### Films with (10-10) faces: minimum direct gap, electron affinity and surface energy

The table below lists the minimum direct gap, electron affinity and surface energy of 9 films with (10-10) faces. All values were calculated with PBE in Quantum ESPRESSO 7.5.

| crystal | crystal structure | film | minimum direct gap (eV) | electron affinity (eV) | surface energy (J/m²) |
|---|---|---|---|---|---|
| LiZnSb(10-10) | P6_3mc | 15.5 Å | 0.6 | 3.897 | 0.7 |
| TiTl2As2S6(10-10) | P-3 | 5.7 Å | 0.9 | 3.926 | 0.2 |
| GaN(10-10) | wurtzite | 13.9 Å | 1.5 | 4.195 | 1.6 |
| AlGa5N6(10-10) | P31m | 9.6 Å | 1.9 | 3.978 | 1.6 |
| ZnS(10-10) | wurtzite | 10.0 Å | 2.2 | 3.770 | 0.4 |
| K2PtF6(10-10) | P-3m1 | 20.4 Å | 2.5 | 3.349 | 0.2 |
| AlN(10-10) | wurtzite | 5.4 Å | 2.6 | 3.122 | 2.0 |
| Rb2SnF6(10-10) | P-3m1 | 10.7 Å | 5.4 | 2.089 | 0.2 |
| LuF3(10-10) | P-3m1 | 13.4 Å | 7.2 | 1.958 | 0.3 |

The electron affinity and the minimum direct gap tend to move in opposite directions: where the electron affinity is larger, the minimum direct gap is mostly smaller. GaN(10-10) and LiZnSb(10-10) go against this. With 4.195 eV, GaN(10-10) has the larger electron affinity (for LiZnSb(10-10) it is 3.897 eV), but the minimum direct gap of GaN(10-10), 1.5 eV, is larger than that of LiZnSb(10-10), 0.6 eV.